Band gap and ionisation energy of films with (11-20) faces

We report here the band gap and ionisation energy of 13 films with (11-20) faces, as calculated at the rSCAN level in VASP. The crystal structures used in these calculations had previously been relaxed with PBE.

```
crystal            crystal structure    film  band gap (eV)  ionisation energy (eV)
SrMg2N2(11-20)                 P-3m1   7.3 Å          0.964                    3.53
GaInBiAs(11-20)                  R3m   8.9 Å          0.687                    4.69
SiPbC2(11-20)                   P3m1   6.8 Å          0.174                    4.92
Ge2SnTe2Se(11-20)               P3m1   4.2 Å          0.972                    4.99
Mg2GeSe3(11-20)                P-3m1   7.9 Å          1.494                    5.12
MgZnO2(11-20)                   R-3m   9.1 Å          1.538                    5.13
HgCdTe2(11-20)                   R3m   4.7 Å          1.830                    5.51
AlGaPN(11-20)                   P3m1   7.1 Å          1.352                    5.67
Al5As3P2(11-20)                  R3m   6.0 Å          0.555                    5.70
AlP(11-20)                  wurtzite  11.7 Å          2.187                    6.09
BeSe(11-20)                 wurtzite  14.6 Å          3.565                    6.29
Mg5Se2S3(11-20)                  R3m   4.1 Å          3.386                    6.51
ZnBeO2(11-20)                   P3m1   4.5 Å          3.099                    6.52
```

A higher ionisation energy is, on the whole, accompanied by a larger band gap. The comparison of Al5As3P2(11-20) with Mg2GeSe3(11-20) runs counter to this trend. Although Al5As3P2(11-20) has the higher ionisation energy of the two (5.70 eV against 5.12 eV), its band gap is smaller (0.555 eV against 1.494 eV). The largest band gap in the table is that of BeSe(11-20) (3.565 eV), and the smallest is that of SiPbC2(11-20) (0.174 eV).